Calculations with PBE in VASP 6.6.1 provided the maximum atomic spin moment and density for the 6 crystals of space group P2_13 in the following table.

```
crystal  max. spin moment of an atom (μB)  density (g/cm³)
CrSi                                 0.42            5.490
MnSi                                 1.04            5.984
FeGe                                 1.16            8.406
MnGe                                 2.17            7.863
MnGa                                 2.79            7.306
MnPb                                 3.65           10.060
```

There is a tendency for the density to be higher where the maximum atomic spin moment is larger. This does not hold for MnGa and FeGe. The maximum atomic spin moment of MnGa is larger (2.79 μB against 1.16 μB), while its density is lower (7.306 g/cm³ against 8.406 g/cm³). Of all entries, MnPb has the highest density (10.060 g/cm³) and CrSi the lowest (5.490 g/cm³).